Crystals of space group P3m1: effective electron mass and effective hole mass

Below are the effective electron mass and effective hole mass of 12 crystals of space group P3m1. The values come from r2SCAN+rVV10 calculations done in the unnamed code, not from measurement.

\begin{tabular}{lrr}
\hline
crystal & electron mass (mₑ) & hole mass (mₑ) \\
\hline
MgZrGe2O5 & 0.675 & 4.270 \\
W2MoS6 & 0.655 & 0.700 \\
HgPbS2 & 0.215 & 0.654 \\
SnPBr & 0.416 & 0.610 \\
Mg2Zn2Cd2Se5S & 0.171 & 0.475 \\
ZnPbSe2 & 0.374 & 0.461 \\
In8Te2Se3S3 & 0.120 & 0.278 \\
GeBi3SbSe7 & 0.171 & 0.262 \\
GeBiSb3Se7 & 0.150 & 0.212 \\
Ga2AsP & 0.180 & 0.187 \\
Al2In4As5P & 0.070 & 0.179 \\
Al3B5P2N6 & 0.069 & 0.120 \\
\hline
\end{tabular}

MgZrGe2O5 has the largest effective hole mass in the table, 4.270 mₑ, and Al3B5P2N6 the smallest, 0.120 mₑ. In most cases, the crystal with the larger effective hole mass also has the larger effective electron mass. Compare In8Te2Se3S3 and Ga2AsP: In8Te2Se3S3 has a larger effective hole mass, 0.278 mₑ against 0.187 mₑ, and still its effective electron mass of 0.120 mₑ is smaller than the 0.180 mₑ of Ga2AsP.